Calculations with PBEsol+D3 in GPAW gave the effective hole mass and minimum direct gap shown here. The set covers 11 crystals that contain aluminium. The input structures had been relaxed with PBEsol first. The column of mean atomic mass needs no calculation. The formula fixes it.

| crystal | structure | hole mass (mₑ) | mean atomic mass (u) | minimum direct gap (eV) |
|---|---|---|---|---|
| Al7GaN8 | Cm | 0.716 | 23 | 3.80 |
| Al7InN8 | Cm | 0.944 | 26 | 2.60 |
| Al4AsP3 | Cm | 0.315 | 34 | 1.58 |
| Ga3AlN4 | Pm | 0.492 | 37 | 2.48 |
| Al2GaInN4 | P3m1 | 0.653 | 37 | 1.23 |
| Al3InP4 | P-4m2 | 0.305 | 40 | 1.46 |
| Al4As3P | Amm2 | 0.254 | 45 | 1.32 |
| Al2InAsP2 | P3m1 | 0.247 | 51 | 1.61 |
| Al2SbAs | R3m | 0.191 | 63 | 0.43 |
| AlGaInAs3 | Imm2 | 0.090 | 73 | 0.48 |
| AlGaHgSe4 | I-4 | 0.290 | 88 | 1.35 |

Of all entries, Al7InN8 shows the largest effective hole mass, 0.944 mₑ. At the other end is AlGaInAs3, with 0.090 mₑ. In most cases, where the mean atomic mass is higher, the effective hole mass is smaller. Compare AlGaHgSe4 and Al2InAsP2. AlGaHgSe4 has the higher mean atomic mass, 88 u against 51 u. Its effective hole mass, 0.290 mₑ, is still larger than the 0.247 mₑ of Al2InAsP2. Among the 4 crystals that contain nitrogen, the mean effective hole mass is 0.701 mₑ. Among the others it is 0.242 mₑ.